## Computed lattice parameter a and band gap for crystals of space group Fm-3m that contain oxygen

We calculated the lattice parameter a and band gap of 7 crystals of space group Fm-3m that contain oxygen with r2SCAN, running the calculations in the unnamed plane-wave code. The table gathers the results. Note the difference in origin: the mean atomic mass follows from the formula, not from the calculations.

| crystal | mean atomic mass (u) | a (Å) | band gap (eV) |
|---|---|---|---|
| Ba2TiSiO6 | 45 | 7.77 | 2.61 |
| Sr6TiO8 | 47 | 10.02 | 3.73 |
| Sr6ZrO8 | 50 | 10.15 | 4.33 |
| BaSrZr2O6 | 50 | 8.35 | 3.81 |
| Sr6HfO8 | 55 | 10.13 | 4.14 |
| SrNb2PbO6 | 58 | 8.10 | 0.00 |
| Ba2LaTaO6 | 69 | 8.70 | 4.06 |

Scanning the band gap column, you will find the largest value for Sr6ZrO8, at 4.33 eV, and the smallest for SrNb2PbO6, at 0.00 eV. As a rough rule, crystals with a larger band gap also tend to have a larger lattice parameter a. The trend breaks for Ba2TiSiO6 and SrNb2PbO6: Ba2TiSiO6 has a larger band gap (2.61 eV, against 0.00 eV for SrNb2PbO6), but the lattice parameter a of Ba2TiSiO6 is smaller, at 7.77 Å against 8.10 Å.